All values below are calculated results, not measurements: band gap and mean nearest-neighbour distance of 8 sheets that contain antimony, obtained with PBEsol using GPAW.

| crystal | band gap (eV) | mean nearest-neighbour distance (Å) |
|---|---|---|
| Sb4SeS5 | 1.16 | 2.508 |
| TaSbC2 | 1.15 | 2.086 |
| Sb2PICl2 | 0.95 | 2.642 |
| InSbTeSeS | 0.67 | 2.758 |
| In2Sb2TeSe5 | 0.61 | 2.767 |
| InSnSbTe4 | 0.26 | 2.995 |
| Ge3Sb6Te9SeS2 | 0.19 | 2.884 |
| GaSbTe2Se | 0.00 | 2.790 |

There is an inverse tendency between mean nearest-neighbour distance and band gap. Where the mean nearest-neighbour distance is larger, the band gap is mostly smaller. The tendency breaks for InSnSbTe4 and GaSbTe2Se. Although the mean nearest-neighbour distance of InSnSbTe4 (2.995 Å) is larger than that of GaSbTe2Se (2.790 Å), the band gap of InSnSbTe4 (0.26 eV) is larger than that of GaSbTe2Se (0.00 eV). Mean band gap: 0.35 eV for the 5 crystals that contain tellurium, 1.09 eV for the remaining ones. The mean nearest-neighbour distance of InSbTeSeS (2.758 Å) is close to that of GaSbTe2Se (2.790 Å). Their band gap values, 0.67 eV and 0.00 eV, are not. The band gap of Sb4SeS5 is the largest in the set (1.16 eV), and that of GaSbTe2Se is the smallest (0.00 eV).